In the following table I have gathered the refractive index, effective electron mass, bulk modulus and Young's modulus of 7 crystals that contain iodine, which were obtained from PBE calculations carried out in VASP.

```
crystal	long-wavelength refractive index	electron mass (mₑ)	bulk modulus (GPa)	Young's modulus (GPa)
CsRbICl (P4mm)	1.569	0.40	8.55	11.0
CsI (CsCl type)	1.787	0.30	9.88	13.8
CsK3I2Br2 (I4/mmm)	1.617	0.38	10.71	14.1
CsKICl (R3m)	1.612	0.39	11.09	14.3
RbKIBr (P4/mmm)	1.616	0.37	11.05	15.0
Mg4PI5 (P-62m)	2.126	0.23	21.67	20.8
LiPbIO (C2/m)	2.151	0.50	17.13	20.9
```

Of all the crystals in the table, LiPbIO has the highest refractive index at 2.151, while CsRbICl has the lowest refractive index at 1.569. Crystals with a higher Young's modulus tend to have a higher refractive index as well, although this is a general tendency and not a strict rule. One exception can be seen when comparing CsKICl with CsI. Although CsKICl has the higher Young's modulus (14.3 GPa against 13.8 GPa), its refractive index of 1.612 is lower than that of CsI, which is 1.787. A mean refractive index of 1.646 is found for the 4 crystals that contain caesium, against 1.964 for all the others.